I ran PBEsol calculations in the unnamed code on 8 crystals of space group R-3m that contain platinum, and the table below collects their elastic constant C12 and shear modulus.

| crystal | C12 (GPa) | shear modulus (GPa) |
|---|---|---|
| Ti2Co3Pt3 | 160.3 | 128.6 |
| Ta2Al3Pt | 97.3 | 122.5 |
| Cu5Pt3 | 168.3 | 71.3 |
| Ti3Co4Pt | 185.4 | 67.1 |
| Ag5Pt3 | 142.6 | 51.7 |
| K4PdPt | 9.4 | 6.9 |
| Rb4PdPt | 8.6 | 6.0 |
| Cs4PdPt | 8.4 | 5.1 |

The highest shear modulus in the table belongs to Ti2Co3Pt3, at 128.6 GPa, and the lowest to Cs4PdPt, at 5.1 GPa. Crystals with a higher elastic constant C12 mostly have a higher shear modulus as well, though not in every case. I note an exception in Ti3Co4Pt and Ti2Co3Pt3. The elastic constant C12 is 185.4 GPa for Ti3Co4Pt and 160.3 GPa for Ti2Co3Pt3, and the shear modulus is 67.1 GPa and 128.6 GPa, so the shear modulus of Ti3Co4Pt is lower. The series K4PdPt 6.9 GPa, Rb4PdPt 6.0 GPa, Cs4PdPt 5.1 GPa varies a single element down its group. The shear modulus falls throughout.